For 7 crystals that contain selenium, the effective electron mass, density and effective hole mass were calculated with RPBE+D3. The calculations were run in VASP 6.6.1, and the results are collected in the table below.

| crystal | electron mass (mₑ) | density (g/cm³) | hole mass (mₑ) |
|---|---|---|---|
| Bi2TeSeS (Pm) | 0.17 | 7.15 | 0.28 |
| BiSbTe2Se (R3m) | 0.16 | 6.85 | 0.25 |
| Bi2SeS2 (P2/m) | 0.18 | 6.72 | 0.37 |
| In2SeS (Pmn2_1) | 0.27 | 5.39 | 0.43 |
| Al4SeS3 (P-3m1) | 0.56 | 2.58 | 0.65 |
| Al4SeS3 (P-6m2) | 0.55 | 2.58 | 0.65 |
| KLiH2Se2 (P-4m2) | 0.39 | 2.50 | 1.04 |

The effective hole mass and the density tend to move in opposite directions. Bi2TeSeS and BiSbTe2Se run against this tendency. Bi2TeSeS has the larger effective hole mass (0.28 mₑ against 0.25 mₑ), yet its density is higher (7.15 g/cm³ against 6.85 g/cm³).

The density ranges from 2.50 g/cm³ for KLiH2Se2 to 7.15 g/cm³ for Bi2TeSeS. The 3 crystals that contain bismuth have a mean density of 6.91 g/cm³. For the others, the mean is 3.26 g/cm³.